**Minimum direct gap and effective electron mass across crystals of three elements**

What follows is a table of 6 crystals of three elements. The minimum direct gap and effective electron mass in it were calculated at the optB88-vdW level with CP2K 2026.2. Before these calculations, the structures had been relaxed with a different method, rev-vdW-DF2.

```
crystal   structure  minimum direct gap (eV)  electron mass (mₑ)
Al3Ga5N8       Pmm2                     1.86                0.22
InBN2          Pmmn                     0.61                0.24
Sn2SeS3        P3m1                     1.04                0.35
InBN2          Pmm2                     0.87                0.40
AlBN2          Pmmn                     3.83                0.63
Zr2SeS3        P3m1                     0.96                0.70
```

There is no clear trend linking minimum direct gap and effective electron mass among the entries here. Of all the entries, InBN2 (Pmmn) has the smallest minimum direct gap (0.61 eV), while AlBN2 has the largest (3.83 eV).